## Maximum gap near the Fermi level and defect formation energy across point defects in crystals that contain sulfur

The table below lists the maximum gap near the Fermi level and defect formation energy of 15 point defects in crystals that contain sulfur, all calculated with PBEsol in VASP 6.6.1.

| crystal | crystal structure | defect | max. gap near the Fermi level (eV) | defect formation energy (eV) |
|---|---|---|---|---|
| LiNbS2 | P6_3/mmc | S vacancy, cell of 31 atoms | 0.415 | 3.888 |
| Zn3P2S8 | P-4n2 | S vacancy (3-fold site), cell of 25 atoms | 1.784 | 1.933 |
| BeCd3Se2S2 | P3m1 | S-on-Se antisite (next to 3 Be and 1 Cd), cell of 32 atoms | 0.818 | -0.004 |
| Zr2SN2 | P6_3/mmc | S vacancy, cell of 39 atoms | 0.543 | 3.690 |
| SiSn3S8 | – | S vacancy (site 3 of 3), sheet, cell of 23 atoms | 0.479 | 1.654 |
| Zn3Hg2S5 | R3m | Hg-on-Zn antisite (site 3 of 3), cell of 30 atoms | 0.254 | 1.282 |
| Zn3Cd3Se5S | P3m1 | S-on-Se antisite (site 2 of 5), cell of 36 atoms | 0.606 | -0.260 |
| Zn4SeS3 | P3m1 | Se vacancy, cell of 31 atoms | 1.322 | 3.304 |
| MgZn2S3 | R3m | S vacancy (next to 4 Zn), cell of 23 atoms | 1.660 | 3.762 |
| MgTiS3 | Cm | S vacancy (next to 3 Mg and 1 Ti), cell of 29 atoms | 0.548 | 1.695 |
| Ag2S | Cmcm | S-on-Ag antisite (3-fold site), −1% biaxial strain in the (001) plane, cell of 24 atoms | 0.709 | 1.277 |
| Cu2ZnSnS4 | I-42m | Cu vacancy, cell of 31 atoms | 0.281 | 0.793 |
| Zn4CdSe4S | R3m | Se interstitial, cell of 31 atoms | 0.940 | 1.555 |
| Zn2TeS | P3m1 | H interstitial, cell of 37 atoms | 0.725 | 1.540 |
| ZnCd3SeS3 | Ima2 | O interstitial, cell of 33 atoms | 0.832 | -0.148 |

At the top end for maximum gap near the Fermi level is the S vacancy in Zn3P2S8 with 1.784 eV. At the bottom is the Hg-on-Zn antisite in Zn3Hg2S5 with 0.254 eV. The maximum gap near the Fermi level and the defect formation energy don't appear to be related in any obvious way here. Compare the S vacancy in Zr2SN2 (maximum gap near the Fermi level 0.543 eV, defect formation energy 3.690 eV) with the S vacancy in MgTiS3 (maximum gap near the Fermi level 0.548 eV, defect formation energy 1.695 eV): close in the first, clearly apart in the second. These are neutral defects, with energies given for atom exchange with the pure elements.